# Computed lattice parameter c and mean nearest-neighbour distance for crystals of space group P6_3/mcm that contain antimony

For 7 crystals of space group P6_3/mcm that contain antimony, the table lists lattice parameter c and mean nearest-neighbour distance. These are calculated values, obtained with PBE in VASP. I worked out the mean atomic mass from each formula, so it isn't a product of the calculations.

```
crystal,c (Å),mean atomic mass (u),mean nearest-neighbour distance (Å)
La5Sb3,6.6728,132.5,3.2607
Zr5Bi3Sb,6.0598,133.9,2.9752
Zr5AgSb3,5.8979,103.3,2.9151
Sc5PtSb3,5.9580,87.2,2.8795
Zr5AlSb3,5.8591,94.3,2.8771
Zr5CuSb3,5.8377,98.3,2.8353
Sc5NiSb3,5.9874,72.1,2.8102
```

La5Sb3 has the largest mean nearest-neighbour distance in the table, at 3.2607 Å, and Sc5NiSb3 the smallest, at 2.8102 Å. The table suggests that the mean nearest-neighbour distance tends to be larger in crystals whose mean atomic mass is higher, at least as a rule. Zr5CuSb3 goes against this: its mean atomic mass is higher than that of Sc5PtSb3 (98.3 u against 87.2 u), yet its mean nearest-neighbour distance is smaller (2.8353 Å against 2.8795 Å).